**Data memo: maximum shift of a host atom, outward shift of the neighbours and defect formation energy of point defects in crystals that contain germanium**

Calculations with SevenNet-0 in SevenNet gave the maximum shift of a host atom, outward shift of the neighbours and defect formation energy shown below for 9 point defects in crystals that contain germanium.

| crystal | crystal structure | defect | max. shift of a host atom (Å) | mean outward shift of neighbours (Å) | defect formation energy (eV) |
|---|---|---|---|---|---|
| SiGe | R3m | Ge vacancy (next to 4 Si), cell of 31 atoms | 0.283 | -0.28 | 2.3 |
| Si3Ge3N8 | R3 | N vacancy (next to 2 Ge and 1 Si), cell of 27 atoms | 0.217 | -0.10 | 2.5 |
| V4GeS8 | F-43m | V vacancy, cell of 25 atoms | 0.128 | 0.02 | 2.9 |
| ZrHfGe2O8 | P422 | Ge vacancy, cell of 23 atoms | 0.209 | 0.18 | 10.6 |
| Al4GeO8 | C2/m | O vacancy (next to 2 Al and 1 Ge), cell of 25 atoms | 0.276 | 0.01 | 5.4 |
| InAgGeSe4 | I-4 | Ag vacancy, cell of 34 atoms | 0.148 | -0.13 | 0.6 |
| Na6GeSe | P-6m2 | Na vacancy (3-fold site), cell of 23 atoms | 0.642 | -0.07 | 0.0 |
| Mg2SiGeO6 | R3 | Si-on-Ge antisite, cell of 40 atoms | 0.109 | -0.09 | -2.8 |
| Si15Ge | Amm2 | Si vacancy (site 3 of 11), cell of 31 atoms | 0.183 | -0.18 | 2.3 |

No clear relation between the maximum shift of a host atom and the defect formation energy is apparent in these data. The maximum shift of a host atom ranges from 0.109 Å for the Si-on-Ge antisite in Mg2SiGeO6 to 0.642 Å for the Na vacancy in Na6GeSe.

Defect energies are for neutral defects, with atoms exchanged with the pure elements.